We calculated electron–phonon coupling constant and Fermi velocity for 12 crystals with the rock-salt structure with PBEsol, using ABINIT 10.8.3. The table gives the results. The mean atomic mass column follows directly from each formula and was not calculated.

```
crystal	mean atomic mass (u)	electron–phonon coupling λ	mean Fermi velocity (×10⁵ m/s)
NiH	29.9	0.194	4.30
TiC	29.9	0.194	5.60
ZrC	51.6	0.172	5.63
LaSe	108.9	0.370	6.72
HfB	94.7	0.415	6.91
LaS	85.5	0.348	7.07
TiN	30.9	0.626	7.37
InP	72.9	0.942	7.46
NbC	52.5	0.845	8.16
InSe	96.9	1.203	8.78
TaC	96.5	0.744	9.64
ZrN	52.6	0.636	10.30
```

The largest electron–phonon coupling constant is found for InSe and the smallest electron–phonon coupling constant for ZrC, at 1.203 and 0.172. A larger electron–phonon coupling constant generally goes with a higher Fermi velocity in this set.

One exception is InP compared with ZrN: its electron–phonon coupling constant is larger (0.942 against 0.636), but its Fermi velocity is lower (7.46 ×10⁵ m/s against 10.30 ×10⁵ m/s). Similar electron–phonon coupling constant does not mean similar Fermi velocity: TiN and ZrN have 0.626 and 0.636, but 7.37 ×10⁵ m/s and 10.30 ×10⁵ m/s.